In the table that follows, 8 point defects in crystals that contain indium are listed together with their change in volume per atom and density of states near the Fermi level. These values were not measured but calculated, with r2SCAN in VASP 6.6.1.

<table>
<tr><th>crystal</th><th>crystal structure</th><th>defect</th><th>change in volume (%)</th><th>DOS within 0.4 eV of the Fermi level (states/eV per atom)</th></tr>
<tr><td>InTe</td><td>rock salt</td><td>I-doped, cell of 32 atoms</td><td>1.695</td><td>0.45</td></tr>
<tr><td>TaInSe2</td><td>P-6m2</td><td>11.1% Ga</td><td>-0.434</td><td>0.42</td></tr>
<tr><td>InCuAgPt</td><td>Pmmm</td><td>12.5% Zn</td><td>0.253</td><td>0.33</td></tr>
<tr><td>In2Ag3Sn</td><td>P4/mmm</td><td>16.7% Li</td><td>-0.673</td><td>0.31</td></tr>
<tr><td>MgZrInC</td><td>P-6m2</td><td>B-doped, cell of 32 atoms</td><td>1.202</td><td>0.30</td></tr>
<tr><td>InCuTeS</td><td>R3m</td><td>Ni-doped, cell of 28 atoms</td><td>-0.709</td><td>0.28</td></tr>
<tr><td>GaIn2Sb3</td><td>P3m1</td><td>Cd-doped, cell of 24 atoms</td><td>-0.857</td><td>0.18</td></tr>
<tr><td>InBP2</td><td>P3m1</td><td>Zn-doped, cell of 36 atoms</td><td>-2.483</td><td>0.11</td></tr>
</table>

The change in volume per atom and the density of states near the Fermi level went largely together: a larger change in volume per atom usually came with a higher density of states near the Fermi level. One exception was B-doped MgZrInC: its change in volume per atom was larger than that of TaInSe2 with 11.1% Ga (1.202 % against -0.434 %), yet its density of states near the Fermi level, 0.30 states/eV per atom, was lower than the 0.42 states/eV per atom of TaInSe2 with 11.1% Ga. Of all the crystals listed, I-doped InTe had the largest change in volume per atom and Zn-doped InBP2 the smallest.